None of the numbers in this table were measured. They are the band gap, density and mean nearest-neighbour distance of 6 crystals of space group C2, computed with LDA in CP2K 2026.2. The mean atomic mass was not computed in the calculations but derived from the formula.

| crystal | band gap (eV) | density (g/cm³) | mean nearest-neighbour distance (Å) | mean atomic mass (u) |
|---|---|---|---|---|
| Al3Ga2As5 | 1.406 | 4.434 | 2.44 | 59.5 |
| In5As3N2 | 0.000 | 6.313 | 2.30 | 82.7 |
| In4N3F3 | 0.000 | 6.732 | 2.15 | 55.8 |
| Y2ScCu2AgO6 | 2.514 | 5.409 | 1.94 | 46.1 |
| Ga4N3F3 | 1.348 | 5.949 | 1.94 | 37.8 |
| Al4N3F3 | 3.155 | 3.643 | 1.86 | 20.7 |

The mean nearest-neighbour distance ranges from 1.86 Å for Al4N3F3 up to 2.44 Å for Al3Ga2As5. There is a general tendency in the table for a higher mean atomic mass to go along with a larger mean nearest-neighbour distance. The tendency does not hold everywhere. Compared with Al3Ga2As5, In5As3N2 has a higher mean atomic mass (82.7 u against 59.5 u) but a smaller mean nearest-neighbour distance (2.30 Å against 2.44 Å).